### Computed elastic constant C44, maximum zone-centre phonon frequency without LO shift, bulk modulus and shear modulus of crystals that contain calcium

For 15 crystals that contain calcium we calculated the elastic constant C44, maximum zone-centre phonon frequency without LO shift, bulk modulus and shear modulus with PET-OMat-S in UPET 0.3.1, and the results are gathered in the table below.

| crystal | C44 (GPa) | max. phonon at Γ, no LO shift (cm⁻¹) | bulk modulus (GPa) | shear modulus (GPa) |
|---|---|---|---|---|
| CaCd (CsCl type) | 24 | 139 | 29.4 | 16 |
| CaCoNiSn2 (I-4m2) | 3 | 231 | 66.3 | 9 |
| Na3CaYSe4 (P-43m) | 9 | 254 | 33.7 | 9 |
| CaYbMg4 (P-6m2) | 18 | 312 | 34.8 | 20 |
| CaTiCo10 (P6/mmm) | 48 | 342 | 139.1 | 31 |
| CaLi3MnAs3 (R-3) | 28 | 365 | 41.5 | 21 |
| Ca3SeC (Pm-3m) | 35 | 374 | 49.1 | 42 |
| CaLi9Co2 (P6/mmm) | 6 | 392 | 19.7 | 9 |
| CaPd4O8 (R-3m) | 25 | 529 | 79.6 | 34 |
| Ca2LaFeO6 (R-3) | 42 | 543 | 103.0 | 47 |
| CaRh2O6 (P-31m) | 41 | 589 | 90.1 | 42 |
| Ca3FeCu2O6 (P4/mmm) | 31 | 600 | 111.2 | 58 |
| CaMgFe4O8 (R3m) | 63 | 634 | 141.9 | 68 |
| Ca2TiCoO6 (P4/mmm) | 91 | 760 | 152.9 | 87 |
| Ca4Mn2Ga2O11 (P4/mmm) | 54 | 876 | 135.9 | 66 |

As a rule of thumb for this table, a higher shear modulus goes along with a higher elastic constant C44, though not in every case. The tendency does not hold for Ca3FeCu2O6 and CaTiCo10. Although the shear modulus of Ca3FeCu2O6 is higher (58 GPa against 31 GPa), its elastic constant C44 is lower than that of CaTiCo10 (31 GPa against 48 GPa). Of all the crystals in the table, Ca2TiCoO6 has the highest elastic constant C44 at 91 GPa, while CaCoNiSn2 has the lowest at 3 GPa.